The change in volume per atom, distance to the site's neighbours and density of states near the Fermi level of point defects in crystals that contain carbon as calculated

The table below lists 16 point defects in crystals that contain carbon together with their change in volume per atom, distance to the site's neighbours and density of states near the Fermi level, all of which were calculated with PBE in VASP.

```
crystal	crystal structure	defect	change in volume (%)	mean distance to neighbours (Å)	DOS within 0.4 eV of the Fermi level (states/eV per atom)
TaC	rock salt	W-doped, cell of 32 atoms	-0.5	2.2290	0.316
Si5Ge3SnC3	P3m1	20% Al	0.0	1.9887	0.162
ZrHf4C5	R-3m	6.67% B	0.7	2.3844	0.175
Ti2CN	R-3m	12.5% Zr	3.8	2.2234	0.324
TiMoCS	P-6m2	12.5% P	-0.2	2.5061	0.487
ZrHfCN	P3m1	25% W	-2.8	2.2344	0.265
WSi3C4	P3m1	16.7% Al	2.1	2.0021	0.287
Si4Ge2SnC3	Cm	11.1% B	1.5	1.9657	0.176
ZrTa2C3	Pmmn	8.33% N	-0.5	2.3035	0.293
ZrHf2CN	R3m	25% B	1.2	2.3299	0.525
Ti3AlC2	P6_3/mmc	N-doped, cell of 48 atoms	-0.4	2.1272	0.330
Nb4C3N	P-6m2	8.33% W	-0.9	2.2284	0.606
Ti2Ta2NbC5	R3m	16.7% Hf	0.7	2.2579	0.294
Ta3Nb2C5	I4/mmm	10% B	0.7	2.2622	0.331
Ta2Si3C5	P3m1	5% B	0.7	2.0978	0.205
HfTaC2	R-3m	14.3% W	-0.6	2.2359	0.285
```

The two ends of the table in change in volume per atom are Ti2CN with 12.5% Zr, with 3.8 %, and ZrHfCN with 25% W, with −2.8 %, the former having the largest change in volume per atom and the latter the smallest change in volume per atom. In this table, the distance to the site's neighbours and the change in volume per atom show no clear relation to each other.